Calculated elastic constant C12, minimum optical phonon frequency and elastic constant C33 of crystals of space group R32

For 12 crystals of space group R32, we calculated elastic constant C12, minimum optical phonon frequency and elastic constant C33 with MACE-MPA-0, using MACE 0.3.16. The results are given in the following table. Unlike the other columns, the mean atomic mass is taken from the formula and not from the calculations.

| crystal | C12 (GPa) | min. optical phonon at Γ (cm⁻¹) | C33 (GPa) | mean atomic mass (u) |
|---|---|---|---|---|
| AlFeO3 | 115.9 | 146.18 | 278.0 | 26 |
| AlGaO3 | 166.2 | 187.61 | 372.6 | 29 |
| LuAl2BO6 | 254.6 | -138.21 | 283.2 | 34 |
| LaGa2BO6 | 220.1 | -31.30 | 204.1 | 39 |
| AlGaS3 | 77.7 | 75.61 | 156.6 | 39 |
| SnSiO3 | 179.3 | -65.08 | 279.3 | 39 |
| CuSnO3 | 157.1 | 90.42 | 232.9 | 46 |
| LiAgBi2O6 | 99.4 | -102.74 | 103.5 | 63 |
| AlGaSe3 | 59.5 | 43.64 | 115.0 | 67 |
| Hf3Nb3Si2 | 126.9 | 79.13 | 271.0 | 109 |
| In5Sn | 31.4 | 18.55 | 46.6 | 115 |
| PtRh2 | 194.0 | 80.22 | 328.6 | 134 |

The elastic constant C12 ranges from 31.4 GPa for In5Sn to 254.6 GPa for LuAl2BO6. When the crystals are compared pairwise, the one with the higher elastic constant C12 mostly has the higher elastic constant C33 too.

Not every pair follows the rule. For LaGa2BO6 the elastic constant C12 is 220.1 GPa and for AlFeO3 it is 115.9 GPa, yet the elastic constant C33 of LaGa2BO6 (204.1 GPa) is lower than that of AlFeO3 (278.0 GPa). If the table is split into the 7 crystals that contain oxygen and the remainder, the mean elastic constant C12 is 170.4 GPa in the first group and 97.9 GPa in the second.

Imaginary phonon frequencies are reported here as negative values. If the table contains any, the structure in this form is not stable. It should be kept in mind that these calculations do not establish whether each crystal can actually be made. Some are known only as computed structures.